Computed volume per atom and density for crystals of space group P1 that contain aluminium

I calculated the volume per atom and density of 9 crystals of space group P1 that contain aluminium with PBE, running VASP, and set out the values in the table below. Unlike the other columns, the mean atomic mass requires no calculation of the kind described here, since it is fixed by the formula.

| crystal | mean atomic mass (u) | volume per atom (Å³) | density (g/cm³) |
|---|---|---|---|
| AlH4 | 6 | 10.5 | 1.0 |
| CaAl4O | 27 | 19.7 | 2.3 |
| AlO2 | 20 | 11.1 | 3.0 |
| ScAl3N3 | 24 | 13.0 | 3.1 |
| Al2GaAs3 | 58 | 23.6 | 4.1 |
| GaAlN2 | 31 | 11.2 | 4.6 |
| TiAl3Ni2 | 41 | 13.5 | 5.1 |
| AlGa2N3 | 35 | 11.4 | 5.1 |
| Ta9Al | 166 | 18.0 | 15.3 |

On the whole, crystals with a higher mean atomic mass also have a larger volume per atom, although the rule is not without exceptions. I note an exception in GaAlN2 and ScAl3N3. Although GaAlN2 has a higher mean atomic mass (31 u) than ScAl3N3 (24 u), its volume per atom of 11.2 Å³ is smaller than the 13.0 Å³ found for ScAl3N3. Likewise, TiAl3Ni2 has a higher mean atomic mass than CaAl4O, at 41 u against 27 u, while its volume per atom of 13.5 Å³ is nonetheless smaller than the value of 19.7 Å³ for CaAl4O.